Given: the mean nearest-neighbour distances of 12 crystals of the CsCl type that contain magnesium, as calculated with MACE-MPA-0 in MACE 0.3.16. Unlike the other columns, the mean atomic mass comes from the formula, not from the calculations.

```
crystal  mean nearest-neighbour distance (Å)  mean atomic mass (u)
MgSc                                    3.11                    35
LaMg                                    3.43                    82
MgTa                                    2.89                   103
MgNi                                    2.64                    41
LiMg                                    2.98                    16
MgTi                                    2.92                    36
YMg                                     3.30                    57
ErMg                                    3.26                    96
SrMg                                    3.62                    56
MgNb                                    2.90                    59
MgIn                                    3.15                    70
DyMg                                    3.29                    93
```

At 3.62 Å, the mean nearest-neighbour distance of SrMg is the largest. At 2.64 Å, that of MgNi is the smallest. Here the mean nearest-neighbour distance does not follow the mean atomic mass in any clear pattern.